Mean nearest-neighbour distance and density of crystals that contain tungsten

For 12 crystals that contain tungsten, the mean nearest-neighbour distance and density were computed at the PET-OMat-S level with UPET. The results are collected in the table. No calculation is required for the mean atomic mass, which is determined by the formula.

| crystal | mean nearest-neighbour distance (Å) | mean atomic mass (u) | density (g/cm³) |
|---|---|---|---|
| CuPtW2 (Pmm2) | 2.709 | 157 | 17.4 |
| VW2 (I4/mmm) | 2.692 | 140 | 15.3 |
| Nb2W2Mo (Cm) | 2.772 | 130 | 12.8 |
| VCrW2N4 (Pmm2) | 2.113 | 66 | 11.6 |
| IrWO4 (I4_1md) | 2.002 | 73 | 10.6 |
| IrRuW2O8 (Cmm2) | 1.989 | 66 | 9.5 |
| TiAl2W (Pmmm) | 2.714 | 71 | 7.6 |
| Al3WN4 (P2/m) | 2.039 | 40 | 7.2 |
| WTeO6 (R-3) | 1.928 | 51 | 6.6 |
| KNbZnWO6 (F-43m) | 2.165 | 48 | 6.1 |
| Li2CuWMoO8 (P1) | 1.888 | 37 | 5.5 |
| WSiGe2O8 (C2) | 1.721 | 40 | 3.9 |

Among the crystals listed, Nb2W2Mo has the largest mean nearest-neighbour distance, at 2.772 Å, and WSiGe2O8 the smallest, at 1.721 Å. Crystals with a higher mean atomic mass tend to have a larger mean nearest-neighbour distance as well. Against this trend, the mean nearest-neighbour distance of IrWO4 (2.002 Å) is smaller than that of KNbZnWO6 (2.165 Å), even though the mean atomic mass of IrWO4 (73 u) is higher than that of KNbZnWO6 (48 u).